The table below lists the electronic permittivity, elastic constant C44 and formation energy of 7 crystals of space group P-3m1, all calculated with PBE in VASP.

| crystal | electronic relative permittivity | C44 (GPa) | formation energy (eV/atom) |
|---|---|---|---|
| CsTlCl2 | 3.0 | 7.75 | -1.488 |
| CsTlBr2 | 3.3 | 7.51 | -1.383 |
| CsTlI2 | 3.7 | 7.13 | -1.193 |
| Ga2O3 | 3.9 | 8.14 | -1.689 |
| BaSr2Ti3O9 | 6.5 | 103.10 | -3.131 |
| NaLiTa2O4 | 7.6 | 62.24 | -2.297 |
| NaLiNb2O4 | 8.4 | 61.04 | -2.338 |

On the whole, crystals with a higher elastic constant C44 have a lower formation energy. The tendency is not without exceptions. Compare NaLiTa2O4 and NaLiNb2O4. Although NaLiTa2O4 has the higher elastic constant C44 (62.24 GPa, with 61.04 GPa for NaLiNb2O4), its formation energy is higher, at -2.297 eV/atom against -2.338 eV/atom. Mean elastic constant C44: 58.63 GPa for the 4 crystals that contain oxygen, 7.46 GPa for all the others. The highest elastic constant C44 in the table belongs to BaSr2Ti3O9 (103.10 GPa), and the lowest to CsTlI2 (7.13 GPa).